Calculated band gap and formation energy for crystals of space group I-42d

For this exercise we calculated the band gap and formation energy of 8 crystals of space group I-42d with PBE, using GPAW, and collected the results in the table. Mind that the mean atomic mass was not calculated in the same sense as the other columns: it is fixed by the chemical formula.

| crystal | mean atomic mass (u) | band gap (eV) | formation energy (eV/atom) |
|---|---|---|---|
| CuSnP2 | 61.05 | 0.00 | -0.0313 |
| CuGeP2 | 49.53 | 0.00 | -0.0593 |
| MnCdSe2 | 81.32 | 1.17 | -0.5273 |
| LiBS2 | 20.47 | 2.52 | -0.8086 |
| LiInS2 | 46.47 | 2.16 | -0.9617 |
| LiGaS2 | 35.20 | 2.84 | -1.0369 |
| La2CdTe4 | 128.66 | 0.53 | -1.1568 |
| LiAlS2 | 24.51 | 3.62 | -1.2937 |

In most cases, the crystal with the larger band gap has the lower mean atomic mass. A counterexample is found in MnCdSe2 and CuGeP2: 1.17 eV against 0.00 eV in band gap, so MnCdSe2 has the larger band gap, but 81.32 u against 49.53 u in mean atomic mass, so its mean atomic mass is higher.